We run SCAN calculations in VASP on 10 crystals that contain tellurium and collect their densities of states near the Fermi level in the table below. We take the crystal structures as relaxed beforehand with PBE+D3(BJ), and compute everything here on top of them. We work out the mean atomic mass from the formula, so it isn't a result of the calculations.

| crystal | mean atomic mass (u) | DOS within 0.2 eV of the Fermi level (states/eV per atom) |
|---|---|---|
| NbWTe2S2 (P-6m2) | 99.34 | 0.663 |
| ZrTaTeS3 (P3m1) | 82.66 | 0.768 |
| NbMoTeSe3 (P3m1) | 92.23 | 0.636 |
| CdPbTe2 (P-6m2) | 143.70 | 0.033 |
| TiMoTe2Se2 (P-6m2) | 92.83 | 0.460 |
| MoSnTe2Se2 (P-6m2) | 104.63 | 0.288 |
| PtTe (R-3m) | 161.34 | 0.448 |
| SnTeSe (P3m1) | 108.43 | 0.470 |
| ZrReTeS3 (P3m1) | 83.54 | 0.800 |
| ReWTeS3 (P3m1) | 98.97 | 0.311 |

ZrReTeS3 has the highest density of states near the Fermi level in the table, 0.800 states/eV per atom, and CdPbTe2 has the lowest, 0.033 states/eV per atom. If we compare any two crystals, the one with the higher density of states near the Fermi level most often has the lower mean atomic mass. One exception shows up with SnTeSe and ReWTeS3: SnTeSe has the higher density of states near the Fermi level (0.470 states/eV per atom against 0.311 states/eV per atom), and still its mean atomic mass is higher, 108.43 u against 98.97 u. We also see it for NbWTe2S2 compared with TiMoTe2Se2: NbWTe2S2 has the higher density of states near the Fermi level, 0.663 states/eV per atom to 0.460 states/eV per atom, while its mean atomic mass of 99.34 u is higher than the 92.83 u we get for TiMoTe2Se2. We get a mean density of states near the Fermi level of 0.636 states/eV per atom for the 4 crystals that contain sulfur and 0.389 states/eV per atom for all the others.